Table of lattice parameter a, elastic constant C12 and elastic constant C33 for crystals of space group P4_2/mmc

Listed are 8 crystals of space group P4_2/mmc with their lattice parameter a, elastic constant C12 and elastic constant C33, all computed at the PBE level in VASP.

| crystal | a (Å) | C12 (GPa) | C33 (GPa) |
|---|---|---|---|
| SrHgN | 4.35 | 62.9 | 75 |
| SrInN | 4.35 | 49.4 | 71 |
| SrAgN | 4.10 | 41.7 | 90 |
| SrLiN | 3.93 | 22.4 | 107 |
| LiPbN | 3.87 | 29.1 | 109 |
| PdS | 3.54 | 45.0 | 217 |
| PdO | 3.09 | 91.2 | 305 |
| NiCu2O3 | 2.91 | 81.4 | 352 |

As a rule, the elastic constant C33 is lower where the lattice parameter a is larger. The elastic constant C33 is highest for NiCu2O3 and lowest for SrInN, at 352 GPa and 71 GPa.